Below are the mean nearest-neighbour distance, density of states near the Fermi level, work function and surface energy for 11 films that contain molybdenum. I obtained every value from PBEsol calculations run in the unnamed code.

| crystal | crystal structure | film | mean nearest-neighbour distance (Å) | DOS within 0.2 eV of the Fermi level (states/eV per atom) | work function (eV) | surface energy (J/m²) |
|---|---|---|---|---|---|---|
| NbW2Mo3(100) | C2/m | 14.2 Å | 2.67 | 0.69 | 4.2 | 4.0 |
| WMo2(001) | Fmmm | 6.6 Å | 2.65 | 0.94 | 4.8 | 3.2 |
| TiNb2Mo3(101) | P4/mmm | 12.0 Å | 2.65 | 1.12 | 3.8 | 3.0 |
| WMo(100) | C2/m | 8.9 Å | 2.65 | 0.80 | 4.8 | 3.3 |
| MoAs2(010) | C2/m | 4.9 Å | 2.54 | 0.67 | 4.8 | 1.6 |
| TiAlMoC(11-20) | P-3m1 | 7.6 Å | 2.20 | 0.68 | 3.7 | 2.8 |
| Mo3P2C(10-10) | R32 | 4.7 Å | 2.19 | 0.66 | 4.4 | 2.4 |
| NbMoN2(11-20) | P-6m2 | 8.7 Å | 2.10 | 0.41 | 4.2 | 2.5 |
| WMoC(001) | P2_12_12 | 18.1 Å | 2.08 | 0.58 | 4.4 | 3.6 |
| Ti4MoN5(100) | C2/m | 8.6 Å | 1.98 | 0.47 | 4.0 | 3.0 |
| MoSiC2(11-20) | P3m1 | 9.3 Å | 1.89 | 0.39 | 4.6 | 2.2 |

I see a general tendency for a higher density of states near the Fermi level to go with a larger mean nearest-neighbour distance. I note an exception in WMo2(001) compared with NbW2Mo3(100): its density of states near the Fermi level is higher (0.94 states/eV per atom versus 0.69 states/eV per atom), while its mean nearest-neighbour distance is smaller (2.65 Å versus 2.67 Å). Among these results, MoSiC2(11-20) has the lowest density of states near the Fermi level (0.39 states/eV per atom) and TiNb2Mo3(101) the highest density of states near the Fermi level (1.12 states/eV per atom).